The following table holds results for 10 point defects in crystals that contain carbon, namely their gap between filled and empty levels and maximum atomic spin moment. These were computed with HSE06 in VASP. The crystal structures used here were relaxed beforehand with PBE.

\begin{tabular}{lrrrr}
\hline
crystal & crystal structure & defect & gap between filled and empty levels (eV) & max. spin moment of an atom (μB) \\
\hline
Al2CS & R3m & P-doped, cell of 64 atoms & 0.000 & 0.009 \\
Cs4PdPtC4 & P-3m1 & 25\% Ba & 0.000 & 0.056 \\
AlAuC2N4 & C2/m & N vacancy (site 1 of 2), cell of 23 atoms & 0.419 & 0.061 \\
Al6C3N2 & R-3m & Si-doped, cell of 33 atoms & 0.000 & 0.129 \\
Si4PbC5 & R3m & N-doped, cell of 30 atoms & 0.300 & 0.144 \\
Si4SnC5 & P3m1 & Bi-doped, cell of 40 atoms & 0.814 & 0.279 \\
TiSi5C6 & P3m1 & Sc-doped, cell of 48 atoms & 0.319 & 0.300 \\
Si5SnC6 & P3m1 & C interstitial, cell of 37 atoms & 1.125 & 0.382 \\
SrC2 & I4/mmm & C vacancy, cell of 23 atoms & 0.674 & 0.726 \\
NiCO3 & R-3c & Co-doped, cell of 40 atoms & 4.714 & 2.742 \\
\hline
\end{tabular}

Across most of the table, the crystals with a larger maximum atomic spin moment are also the ones with a larger gap between filled and empty levels. The N vacancy in AlAuC2N4 and N-doped Si4PbC5 are one counterexample. The maximum atomic spin moment of N-doped Si4PbC5 (0.144 μB) is larger than that of the N vacancy in AlAuC2N4 (0.061 μB), but the gap between filled and empty levels of N-doped Si4PbC5 (0.300 eV) is smaller than that of the N vacancy in AlAuC2N4 (0.419 eV).